### Density and mean nearest-neighbour distance across crystals of space group P-3m1

Listed are 18 crystals of space group P-3m1 with their density and mean nearest-neighbour distance, as calculated with r2SCAN+rVV10 in VASP 6.6.1.

| crystal | density (g/cm³) | mean nearest-neighbour distance (Å) |
|---|---|---|
| Re2MoO9 | 6.335 | 1.87 |
| K2Al2Sb2O7 | 3.714 | 1.95 |
| GeSnO4 | 5.885 | 2.01 |
| HfMoN2 | 11.588 | 2.22 |
| TiTaS4 | 5.116 | 2.44 |
| Ta2ZnS4 | 7.609 | 2.48 |
| TiSnS4 | 3.841 | 2.50 |
| ZnCdSe2 | 5.480 | 2.55 |
| ZrSnS4 | 4.090 | 2.57 |
| HfPtSe4 | 8.095 | 2.59 |
| Hf2TiSe4S2 | 6.252 | 2.59 |
| HfSeS | 6.762 | 2.60 |
| WTeSe | 9.315 | 2.61 |
| Ga2Ge2Se5 | 5.744 | 2.63 |
| GeTeSe | 6.025 | 2.67 |
| ZnCdTe2 | 5.811 | 2.75 |
| GeSb4Te6S | 6.147 | 2.97 |
| Sb2Te3 | 6.200 | 3.03 |

There is no evident relation between the density and the mean nearest-neighbour distance among the crystals listed. For Re2MoO9 and Hf2TiSe4S2, the density is nearly equal (6.335 g/cm³, 6.252 g/cm³), whereas the mean nearest-neighbour distance is clearly not (1.87 Å, 2.59 Å). Separating the 4 crystals that contain hafnium gives a mean density of 8.174 g/cm³ for them and 5.808 g/cm³ for the rest.